**Table of transverse speed of sound, Poisson's ratio and density for crystals of three elements**

Calculated with PBE in GPAW, the transverse speed of sound, Poisson's ratio and density of 17 crystals of three elements are set out below.

```
crystal	structure	transverse speed of sound (km/s)	Poisson's ratio	density (g/cm³)
Sc2AlN3	I4/mmm	6.18	0.1936	4.1
ZrAlB4	Pmmm	5.38	0.2401	4.7
TaVC2	P4/mmm	4.49	0.2243	10.3
MoSiC2	P6_3mc	4.02	0.3217	5.2
Si2GeSn	P-4m2	3.28	0.2192	4.1
ZnSnP2	I-42d	2.98	0.2512	4.4
ZrTaSi2	Pmmm	2.88	0.2994	8.0
Nb6AuPt	Pm-3	2.67	0.3201	11.2
TiNbRu2	Heusler	2.67	0.3660	9.3
SiGe3Sn2	Cm	2.66	0.2303	4.9
Cu6AuPt	Fm-3m	2.19	0.3332	12.0
Zn2TeSe	P-4m2	2.15	0.2884	5.3
Y2ZnRh	P4/mmm	2.14	0.3301	6.7
Cu2GeO2	C2/c	2.11	0.3068	5.8
MgCdTe2	P3m1	1.66	0.3331	4.6
NiPdBi2	P-3m1	1.62	0.3539	11.3
Cd2HgTe3	Imm2	1.47	0.3320	6.2
```

Crystals with a higher transverse speed of sound tend to have a lower Poisson's ratio. Compare MoSiC2 with SiGe3Sn2: the transverse speed of sound is 4.02 km/s for MoSiC2 and 2.66 km/s for SiGe3Sn2, so higher for MoSiC2, whereas the Poisson's ratio of MoSiC2, 0.3217, is higher than that of SiGe3Sn2, 0.2303. The comparison of TiNbRu2 with Cu2GeO2 gives a further exception. The transverse speed of sound is 2.67 km/s for TiNbRu2 and 2.11 km/s for Cu2GeO2, so TiNbRu2 has the higher transverse speed of sound, yet its Poisson's ratio of 0.3660 is higher than the value of 0.3068 for Cu2GeO2. Of the crystals listed, Sc2AlN3 has the highest transverse speed of sound (6.18 km/s) and Cd2HgTe3 the lowest transverse speed of sound (1.47 km/s).